Listed below are the volume per atom and density of 12 elemental crystals. All values were calculated at the PBEsol+D3(BJ)+ATM level, with GPAW used throughout.

```
crystal,volume per atom (Å³),density (g/cm³)
Cl (Cmce),23.7,2.5
I (Cmce),36.3,5.8
Ga (Cmcm),19.2,6.0
Ge (Cmmm),17.8,6.8
Sb (R-3m),28.5,7.1
Zn (bcc),13.7,7.9
Sn (bcc),24.8,8.0
Ni (bcc),10.4,9.4
Co (hcp),10.2,9.6
Rh (hcp),13.4,12.7
Rh (fcc),13.4,12.8
Au (bcc),16.9,19.3
```

The density and the volume per atom are found to change in opposite directions in most cases. A departure from this tendency is seen for Au and Ni. Although the density of Au (19.3 g/cm³) is higher than that of Ni (9.4 g/cm³), its volume per atom is larger, at 16.9 Å³ against 10.4 Å³.

A larger volume per atom and a higher density are both found for Au relative to Ni. The explanation lies in the heavier atoms: a mean atomic mass of 196.97 u is obtained for Au, compared with 58.69 u for Ni. With density given by mean atomic mass over volume per atom, the mass difference determines the order. An exception is likewise recorded for Sn relative to Ge. The higher density belongs to Sn, at 8.0 g/cm³ against 6.8 g/cm³, yet a volume per atom of 24.8 Å³ is obtained for Sn, which is larger than the 17.8 Å³ of Ge. The higher density of Sn compared with Ge is obtained despite its larger volume per atom. The reason is the mean atomic mass, which is 118.71 u for Sn and 72.63 u for Ge. Density being mean atomic mass over volume per atom, the difference in mass decides the result. Although Zn and Sn have almost equal densities (7.9 g/cm³ and 8.0 g/cm³), a clear difference in the volume per atom is found, with 13.7 Å³ against 24.8 Å³.